**Tabulated layer spacing, minimum direct gap, mean nearest-neighbour distance and energy above the bulk of sheets that contain sulfur**

The table below lists the layer spacing, minimum direct gap, mean nearest-neighbour distance and energy above the bulk of 11 sheets that contain sulfur, as calculated with LDA in CP2K 2026.2.

| crystal | form | layer spacing (Å) | minimum direct gap (eV) | mean nearest-neighbour distance (Å) | energy above the bulk (J/m²) |
|---|---|---|---|---|---|
| Bi2TeSeS | 2 layers | 9.4904 | 0.530 | 2.92 | 0.30 |
| BiSb3Te3S3 | 2 layers | 9.4801 | 0.280 | 2.84 | 0.41 |
| YBiSe2S | 2 layers | 9.2766 | 0.634 | 2.75 | 0.35 |
| As2Te2S | 3 layers | 9.4361 | 0.852 | 2.73 | 0.23 |
| Sn3Se4S2 | 2 layers | 5.7752 | 0.671 | 2.62 | 0.21 |
| ZrSnSe3S | 2 layers | 5.9854 | 0.827 | 2.60 | 0.23 |
| Zr2Se3S | 2 layers | 5.9383 | 0.301 | 2.59 | 0.25 |
| SnS2 | 5 layers | 5.6526 | 1.362 | 2.55 | 0.21 |
| ZrS2 | 5 layers | 5.6329 | 1.386 | 2.53 | 0.31 |
| Ga2SeS | 2 layers | 7.7471 | 1.721 | 2.38 | 0.16 |
| ZrS3 | 2 layers | 8.7110 | 1.003 | 2.32 | 0.25 |

- Of the crystals in the table, Bi2TeSeS has the largest mean nearest-neighbour distance, at 2.92 Å, and ZrS3 has the smallest, at 2.32 Å.
- In general, crystals with a larger minimum direct gap have a smaller mean nearest-neighbour distance, although the relation is not strict.
- The tendency is not followed by As2Te2S and Zr2Se3S. Here As2Te2S has the larger minimum direct gap, 0.852 eV compared with 0.301 eV, while its mean nearest-neighbour distance of 2.73 Å is larger than the value of 2.59 Å for Zr2Se3S.